Screening sheets that contain bismuth by effective electron mass, minimum direct gap and effective hole mass

This screening covered 8 sheets that contain bismuth. Their effective electron mass, minimum direct gap and effective hole mass were computed with rVV10 in the unnamed plane-wave code and are collected in the table.

```
crystal,form,electron mass (mₑ),minimum direct gap (eV),hole mass (mₑ)
Bi2Te3,3 layers,0.074,0.42,0.3
Bi3SbTe5Se,2 layers,0.084,0.46,0.2
GeBi2Te4,2 layers,0.097,0.60,0.3
SnBiSbTe4,single layer,0.102,0.83,0.2
BiSbTeSe2,single layer,0.092,1.08,0.5
GeBiTe3,single layer,0.108,1.11,0.8
Bi3SbTe6,single layer,0.090,1.12,0.5
SiBiTe3,single layer,0.124,1.54,0.8
```

At the two ends of the minimum direct gap range stand SiBiTe3, at the top with 1.54 eV, and Bi2Te3, at the bottom with 0.42 eV. There is a general trend for the minimum direct gap and the effective hole mass to rise together, although it does not hold for every crystal. SnBiSbTe4 goes against the trend when set beside Bi2Te3. Its minimum direct gap is larger, 0.83 eV against 0.42 eV, while its effective hole mass is smaller, 0.2 mₑ against 0.3 mₑ. GeBiTe3 and Bi3SbTe6 have nearly the same minimum direct gap (1.11 eV and 1.12 eV), but their effective hole mass differs clearly: 0.8 mₑ against 0.5 mₑ.